## Results for elemental crystals: Fermi velocity and volume per atom

For 7 elemental crystals we calculated the Fermi velocity and volume per atom with BLYP in Quantum ESPRESSO 7.5, and the results are in the table below.

```
crystal   mean Fermi velocity (×10⁵ m/s)  volume per atom (Å³)
Li (bcc)                           8.279                20.131
Ir (fcc)                           7.237                15.220
Ru (fcc)                           6.392                14.472
Fe (bcc)                           3.661                12.019
Ru (bcc)                           3.360                14.926
Co (bcc)                           3.047                11.589
Mn (bcc)                           2.488                11.381
```

Li comes out with the highest Fermi velocity, at 8.279 ×10⁵ m/s, while Mn has the lowest Fermi velocity, at 2.488 ×10⁵ m/s. There is a rough trend that the volume per atom is larger where the Fermi velocity is higher. Ru (fcc) and Ru (bcc) do not follow this. The Fermi velocity of Ru (fcc) is higher (6.392 ×10⁵ m/s versus 3.360 ×10⁵ m/s), but its volume per atom of 14.472 Å³ is smaller than the 14.926 Å³ of Ru (bcc).